Computed densities of crystals that contain cobalt

Using LAMMPS at the rigid-ion Morse level, we obtain the densities of 12 crystals that contain cobalt, listed in the table. The formula fixes the mean atomic mass, so this column is not a calculated result.

| crystal | density (g/cm³) | mean atomic mass (u) |
|---|---|---|
| LiAlCo2O4 (C2/m) | 5.191 | 27 |
| MgCoO2 (Ama2) | 3.809 | 29 |
| Ca6Ti2ZnCoO12 (R32) | 4.057 | 30 |
| Mg2Co3O5 (Imm2) | 4.206 | 31 |
| ZnCoSiO4 (Imma) | 5.193 | 31 |
| Ti2CoNiO6 (R3) | 4.895 | 31 |
| MgCo4O5 (R3m) | 4.692 | 34 |
| Co2GeO4 (spinel) | 5.814 | 36 |
| CoNi5O6 (P-3m1) | 6.709 | 37 |
| CoNiO2 (R-3m) | 6.634 | 37 |
| CoO (rock salt) | 6.516 | 37 |
| Zn2CoO3 (Imm2) | 5.588 | 40 |

The density spans from 3.809 g/cm³ for MgCoO2 to 6.709 g/cm³ for CoNi5O6. The table shows a tendency for the mean atomic mass to increase with the density.

A comparison of LiAlCo2O4 and Mg2Co3O5 runs against this tendency. LiAlCo2O4 has the higher density of the two (5.191 g/cm³ against 4.206 g/cm³), while its mean atomic mass (27 u) is lower than that of Mg2Co3O5 (31 u). Here the heavier atoms of Mg2Co3O5 do not make it denser than LiAlCo2O4. They occupy 12.1 Å³ each against 8.6 Å³, and with density defined as mean atomic mass over volume per atom, this explains why Mg2Co3O5 is less dense. The 3 crystals that contain magnesium have a mean density of 4.236 g/cm³, and the others have one of 5.622 g/cm³.